This table gathers refractive index, birefringence, mean nearest-neighbour distance and transverse speed of sound for 9 crystals of space group R3. All of them came from PBEsol calculations run in VASP 6.6.1.

\begin{tabular}{lrrrr}
\hline
crystal & long-wavelength refractive index & birefringence, extraordinary less ordinary index & mean nearest-neighbour distance (Å) & transverse speed of sound (km/s) \\
\hline
ZnCdSi2O6 & 2.0 & 0.08 & 1.8421 & 3.341 \\
ScAl5N6 & 2.2 & 0.06 & 1.9058 & 5.344 \\
CsCdAs3O6 & 1.9 & 0.03 & 1.9066 & 1.642 \\
Mg2HfTiO6 & 2.1 & -0.21 & 1.9658 & 3.801 \\
YAlGaInO6 & 2.1 & -0.07 & 1.9879 & 3.668 \\
Lu2AlGaO6 & 2.0 & -0.06 & 1.9890 & 3.227 \\
LaY2AlO6 & 2.1 & -0.12 & 2.0598 & 3.429 \\
CaMgSn2O6 & 2.0 & -0.11 & 2.0785 & 3.485 \\
KNaSb2O6 & 1.8 & -0.21 & 2.0935 & 2.655 \\
\hline
\end{tabular}

Where the transverse speed of sound was higher, the refractive index was usually higher too. One exception was CaMgSn2O6 compared with LaY2AlO6. Its transverse speed of sound was higher, at 3.485 km/s versus 3.429 km/s, but its refractive index, at 2.0, was lower than the 2.1 of LaY2AlO6. No crystal in the table exceeded the transverse speed of sound of ScAl5N6, which came to 5.344 km/s, and none fell below the 1.642 km/s of CsCdAs3O6. The mean transverse speed of sound was 3.917 km/s for the 4 crystals that contain aluminium and 2.985 km/s for the remainder.